The table lists the minimum direct gap, mean nearest-neighbour distance and electron affinity of 10 films that contain fluorine, calculated with r2SCAN in GPAW 26.7.0.

```
crystal	crystal structure	film	minimum direct gap (eV)	mean nearest-neighbour distance (Å)	electron affinity (eV)
BaCdAsF(100)	P4/nmm	8.8 Å	1.25	2.62	2.365
Ca3Br2F4(111)	–	9 Å, Br at the surface	4.76	2.46	3.079
Ca3Cl2F4(111)	–	9 Å, Cl at the surface	6.10	2.44	2.860
CdF2(111)	fluorite	6.2 Å	4.26	2.33	4.527
CaF2(010)	Pmc2_1	16.7 Å	6.53	2.25	1.779
NaBiF4(11-20)	R-3m	4.0 Å	5.12	2.19	1.915
Si2Ge2F(0001)	–	13 Å, H-capped, F at the surface	0.89	2.13	6.653
CaZnF4(001)	I4_1/a	8.2 Å	5.80	1.97	2.747
Rb2SiF6(110)	Fm-3m	6.1 Å	7.63	1.96	0.798
NaBF4(001)	Cmcm	10.3 Å	9.05	1.55	0.937
```

On the whole, the minimum direct gap is smaller where the electron affinity is larger. Compare Ca3Br2F4(111) and BaCdAsF(100): the electron affinity of Ca3Br2F4(111) is larger (3.079 eV against 2.365 eV), but its minimum direct gap is larger (4.76 eV against 1.25 eV). Likewise, Ca3Cl2F4(111) has a larger electron affinity than NaBiF4(11-20) (2.860 eV against 1.915 eV), yet its minimum direct gap is larger, at 6.10 eV against 5.12 eV. The largest electron affinity belongs to Si2Ge2F(0001) at 6.653 eV, the smallest electron affinity to Rb2SiF6(110) at 0.798 eV.